**Volume per atom, density and formation energy across crystals of space group Pmn2_1**

The table below holds calculated values of volume per atom, density and formation energy for 8 crystals of space group Pmn2_1. All of them come from PBE runs in VASP.

\begin{tabular}{lrrr}
\hline
crystal & volume per atom (Å³) & density (g/cm³) & formation energy (eV/atom) \\
\hline
CuAgAs2Te2 & 27.643 & 5.77 & -0.02 \\
YNbSi2 & 18.183 & 5.43 & -0.70 \\
CoAuSi2 & 14.302 & 9.06 & -0.13 \\
CoCuGe2 & 14.146 & 7.86 & -0.05 \\
ZrVN & 13.214 & 6.54 & -0.98 \\
WGeO4 & 10.618 & 8.35 & -1.71 \\
CoPtB2 & 9.633 & 11.88 & -0.17 \\
Os2B3C & 9.129 & 12.88 & 0.20 \\
\hline
\end{tabular}

The table shows a tendency for the density to decrease as the volume per atom increases. Compare CoAuSi2 with ZrVN: CoAuSi2 has the larger volume per atom (14.302 Å³ versus 13.214 Å³) but the higher density (9.06 g/cm³ versus 6.54 g/cm³). The mean atomic mass explains the result. For CoAuSi2 it is 78 u, for ZrVN only 52 u. This difference more than makes up for the larger volume per atom of CoAuSi2, so CoAuSi2 has the higher density. Of all entries, CuAgAs2Te2 reaches the largest volume per atom (27.643 Å³), while Os2B3C stays at the smallest (9.129 Å³).